### Worked example with crystals with the Heusler structure: elastic constant C12, transverse speed of sound and elastic constant C44

In this example, Quantum ESPRESSO and LDA were used to calculate the elastic constant C12, transverse speed of sound and elastic constant C44 for 12 crystals with the Heusler structure, and the results are collected in the table below.

| crystal | C12 (GPa) | transverse speed of sound (km/s) | C44 (GPa) |
|---|---|---|---|
| LiCo2Ge | 138.33 | 3.737 | 140 |
| LiAl2Ru | 117.87 | 3.601 | 110 |
| Al2CoCu | 153.77 | 3.417 | 126 |
| TiAlCu2 | 143.90 | 3.208 | 115 |
| AlRu2Mo | 228.94 | 3.184 | 122 |
| ScAlCu2 | 107.45 | 3.122 | 80 |
| ScGaNi2 | 139.74 | 2.756 | 79 |
| HfAlCu2 | 138.23 | 2.422 | 79 |
| LiIn2Rh | 104.93 | 2.252 | 77 |
| TaInNi2 | 193.42 | 2.246 | 103 |
| LiIn2Ir | 119.00 | 2.023 | 81 |
| Mg2AgSb | 44.42 | 1.993 | 20 |

One trend stands out: when the elastic constant C44 is higher, the transverse speed of sound is in most cases higher too. Not every pair follows it. Compare TaInNi2 and ScGaNi2: the elastic constant C44 of TaInNi2 is 103 GPa, that of ScGaNi2 is 79 GPa, but for the transverse speed of sound we find 2.246 km/s for TaInNi2 and 2.756 km/s for ScGaNi2, so the transverse speed of sound of TaInNi2 is lower. If we average separately, the 3 crystals that contain indium reach a mean transverse speed of sound of 2.174 km/s, and the rest reach 3.049 km/s. Among these crystals, LiCo2Ge has the highest transverse speed of sound (3.737 km/s). The lowest value, 1.993 km/s, is found for Mg2AgSb. Compare ScAlCu2 and LiIn2Ir: their elastic constant C44 is nearly the same (80 GPa and 81 GPa), but their transverse speed of sound differs clearly (3.122 km/s and 2.023 km/s).